# Table of computed elastic constant C11, linear thermal expansion coefficient at 300 K, Poisson's ratio and mean nearest-neighbour distance for crystals of space group I-4

For 6 crystals of space group I-4, the table reports the elastic constant C11, linear thermal expansion coefficient at 300 K, Poisson's ratio and mean nearest-neighbour distance. All entries come from PBEsol calculations that we run in VASP.

```
crystal,C11 (GPa),linear thermal expansion at 300 K (×10⁻⁶/K),Poisson's ratio,mean nearest-neighbour distance (Å)
GeSnSe4,28.0,13.8,0.25,2.4022
HfSnTe4,19.1,11.2,0.31,2.7352
Sc2CdSe4,28.1,8.5,0.34,2.5707
AlGaCdS4,61.6,7.5,0.27,2.3033
BNO4,245.1,5.8,0.18,1.3962
SnSiO4,45.8,2.9,0.23,1.6861
```

A larger mean nearest-neighbour distance mostly goes with a higher Poisson's ratio in this set. The trend does not hold for GeSnSe4 and AlGaCdS4. Although the mean nearest-neighbour distance of GeSnSe4 is larger (2.4022 Å against 2.3033 Å), its Poisson's ratio is lower (0.25 against 0.27). The largest mean nearest-neighbour distance belongs to HfSnTe4 (2.7352 Å) and the smallest mean nearest-neighbour distance to BNO4 (1.3962 Å).